The table below lists gap between filled and empty levels and maximum atomic spin moment for 16 point defects in crystals that contain nitrogen, all calculated with HSE06 in VASP 6.6.1. Before these calculations, the crystal structures were relaxed with a different method, LDA.

| crystal | crystal structure | defect | gap between filled and empty levels (eV) | max. spin moment of an atom (μB) |
|---|---|---|---|---|
| Sc2AlInN4 | P2/m | Mn-doped, −0.5% biaxial strain in the (001) plane, cell of 32 atoms | 1.48 | 2.04 |
| MgSnN2 | R3m | Mg-on-Sn antisite, cell of 64 atoms | 0.58 | 0.69 |
| Ge3N4 | P31c | N interstitial, cell of 29 atoms | 1.07 | 0.56 |
| GaAl3N4 | P3m1 | Al vacancy (site 1 of 3), cell of 31 atoms | 1.00 | 0.53 |
| Si3N4 | I-43d | Si vacancy, cell of 27 atoms | 1.32 | 0.52 |
| NaCNO | R3m | Hg-doped, cell of 32 atoms | 1.04 | 0.45 |
| GaIn2N3 | C2/m | Ga vacancy, +2.25% biaxial strain in the (10-10) plane, cell of 23 atoms | 0.00 | 0.39 |
| Si9Ge3N16 | P1 | C-doped, cell of 28 atoms | 2.33 | 0.38 |
| Ge2SiN4 | Pm | O-doped, cell of 28 atoms | 0.78 | 0.30 |
| Al5InN6 | P3m1 | 5.56% C | 0.00 | 0.30 |
| ScAl5N6 | R3 | N vacancy (site 2 of 4), cell of 23 atoms | 0.58 | 0.28 |
| BN | – | Si-doped, sheet, cell of 32 atoms | 2.86 | 0.26 |
| Si2GeN4 | Pm | N vacancy (site 2 of 8), cell of 27 atoms | 1.13 | 0.20 |
| Si5GeN8 | Pm | N vacancy (site 2 of 8), cell of 27 atoms | 0.72 | 0.17 |
| Si3Ge3N8 | P-6 | N vacancy (next to 3 Ge), cell of 27 atoms | 0.48 | 0.14 |
| AlBN2 | – | Si-doped, sheet, cell of 32 atoms | 1.65 | 0.10 |

- At one end of the maximum atomic spin moment range we find Mn-doped Sc2AlInN4 with 2.04 μB, and at the other end Si-doped AlBN2 with 0.10 μB.
- Sorting the table by maximum atomic spin moment does not bring the gap between filled and empty levels into any clear order.
- If we split the table, the 3 crystals that contain indium average 0.91 μB in maximum atomic spin moment, the remaining ones 0.35 μB.